Each of the 10 crystals of space group P-3m1 in the table was calculated with PET-OMAD-S in UPET, and the columns give the resulting density, volume per atom and isotopically pure lattice thermal conductivity at 300 K.

| crystal | density (g/cm³) | volume per atom (Å³) | lattice thermal conductivity at 300 K, single isotopes (W/(m K)) |
|---|---|---|---|
| SrZn2N2 | 6.2 | 13.16 | 9 |
| Cs2PtC2 | 5.7 | 28.01 | 4 |
| Sr2CaTe3 | 4.8 | 34.32 | 6 |
| Ca2MgTe3 | 4.6 | 29.19 | 4 |
| Sr2CaSe3 | 4.4 | 28.21 | 7 |
| CaZn2P2 | 4.2 | 18.50 | 6 |
| Ca2MgSe3 | 4.0 | 23.48 | 7 |
| Sr2CaS3 | 3.4 | 25.13 | 6 |
| Ca2MgS3 | 2.7 | 20.58 | 11 |
| CaBe2P2 | 2.6 | 15.61 | 25 |

- Replacing one element by the next in its group does not move the isotopically pure lattice thermal conductivity at 300 K in one direction: Sr2CaS3 6 W/(m K), Sr2CaSe3 7 W/(m K), Sr2CaTe3 6 W/(m K).
- Crystals with a higher isotopically pure lattice thermal conductivity at 300 K mostly have a smaller volume per atom, though not without exception.
- Sr2CaTe3 has a higher isotopically pure lattice thermal conductivity at 300 K than Cs2PtC2 (6 W/(m K) against 4 W/(m K)), yet its volume per atom is larger: 34.32 Å³ against 28.01 Å³.
- A further exception is Sr2CaSe3, which has a higher isotopically pure lattice thermal conductivity at 300 K than CaZn2P2 (7 W/(m K) against 6 W/(m K)) but a larger volume per atom (28.21 Å³ against 18.50 Å³).